### Calculated values of density of states near the Fermi level, distance to the site's neighbours and substitution energy for niobium-doped crystals

Calculations with HSE06, performed in the unnamed code, yield the density of states near the Fermi level, distance to the site's neighbours and substitution energy of the 7 niobium-doped crystals listed below.

| crystal | crystal structure | defect | DOS within 0.4 eV of the Fermi level (states/eV per atom) | mean distance to neighbours (Å) | substitution energy (eV) |
|---|---|---|---|---|---|
| VO2 | Pnma | Nb-doped, cell of 24 atoms | 0.0 | 1.9832 | -1.2 |
| V3Ni | Pm-3n | Nb-doped, cell of 32 atoms | 0.8 | 2.7337 | 0.4 |
| Zr5Si3 | P6_3/mcm | Nb-doped, cell of 32 atoms | 0.4 | 2.7670 | 0.0 |
| ZrHfSn | P-62m | Nb-doped, cell of 27 atoms | 0.4 | 2.8085 | 0.4 |
| TiCr2 | cubic Laves | Nb-doped, cell of 24 atoms | 0.4 | 2.8558 | -0.1 |
| ZrPdAs | P-62m | Nb-doped, cell of 27 atoms | 0.5 | 2.9441 | 1.4 |
| Ti2Sn | P6_3/mmc | Nb-doped, cell of 36 atoms | 0.5 | 3.0171 | 0.1 |

The substitution energy and the density of states near the Fermi level tend to rise together across the table. A counterexample is provided by Nb-doped ZrHfSn and Nb-doped Ti2Sn. The substitution energy is 0.4 eV for Nb-doped ZrHfSn and 0.1 eV for Nb-doped Ti2Sn, so that of Nb-doped ZrHfSn is higher. The density of states near the Fermi level is 0.4 states/eV per atom for Nb-doped ZrHfSn and 0.5 states/eV per atom for Nb-doped Ti2Sn, so that of Nb-doped ZrHfSn is lower. The mean substitution energy is 0.6 eV over the 3 crystals that contain zirconium and -0.2 eV over the remaining ones. Of all crystals listed, Nb-doped ZrPdAs has the highest substitution energy (1.4 eV) and Nb-doped VO2 the lowest (-1.2 eV). The defect energies are for neutral defects, with atoms exchanged with the pure elements.